### Computed band gap and lattice parameter a of selected crystals of space group P-43m

This table gives band gap and lattice parameter a for 7 crystals of space group P-43m. None of these values are measured. They come from vdW-DF3-opt2 calculations carried out in Quantum ESPRESSO. The mean atomic mass in the table is not a result of the calculations. It follows directly from the formula.

```
crystal,band gap (eV),a (Å),mean atomic mass (u)
Ga4BiP3,0.000,5.693,72.60
B4As3N,0.179,4.532,35.25
Ga4SbP3,0.302,5.640,61.70
B4AsN3,0.613,3.965,20.02
Ga4AsP3,1.118,5.525,55.84
Zn4Se3S,1.248,5.601,66.31
Zn4SeS3,1.666,5.459,54.58
```

- The lattice parameter a and the mean atomic mass tend to go together in this table: a larger lattice parameter a usually comes with a higher mean atomic mass.
- Compare Ga4SbP3 with Zn4Se3S. Although Ga4SbP3 has the larger lattice parameter a (5.640 Å versus 5.601 Å), its mean atomic mass of 61.70 u is lower than the 66.31 u of Zn4Se3S.
- For Ga4AsP3 5.525 Å, Ga4SbP3 5.640 Å, Ga4BiP3 5.693 Å, where one element moves down its group and the rest is unchanged, the lattice parameter a increases with each step.